Crystals of space group Pm: density and mean nearest-neighbour distance

With SevenNet-0 in SevenNet, we calculate the density and mean nearest-neighbour distance of 10 crystals of space group Pm and list them below. Unlike the other columns, the mean atomic mass is not a calculated result but follows from the formula. Such calculations say nothing about whether each crystal can be made. Some of the crystals listed exist only on paper.

| crystal | mean atomic mass (u) | density (g/cm³) | mean nearest-neighbour distance (Å) |
|---|---|---|---|
| Si5GeP8 | 32.9 | 2.57 | 2.264 |
| TiSi5N8 | 21.5 | 3.19 | 1.753 |
| Sc2GaBN4 | 28.3 | 4.47 | 1.805 |
| ZnCdSeS | 72.2 | 4.83 | 2.461 |
| La3YSc4O12 | 43.9 | 5.46 | 2.163 |
| La3YO6 | 60.2 | 6.26 | 2.357 |
| ZrHf2TiSi4 | 76.1 | 7.50 | 2.566 |
| Ni3PtSiGe3 | 77.1 | 9.10 | 2.392 |
| Cu2Ag3PdSn2 | 99.3 | 9.59 | 2.819 |
| Ni2Pt2SiGe3 | 94.2 | 10.49 | 2.420 |

Where the mean atomic mass is higher, the mean nearest-neighbour distance tends to be larger too. The tendency fails for Ni3PtSiGe3 against ZnCdSeS: the mean atomic mass of Ni3PtSiGe3 is higher (77.1 u versus 72.2 u), and still its mean nearest-neighbour distance is smaller (2.392 Å versus 2.461 Å). We find the largest mean nearest-neighbour distance for Cu2Ag3PdSn2, at 2.819 Å, and the smallest mean nearest-neighbour distance for TiSi5N8, at 1.753 Å.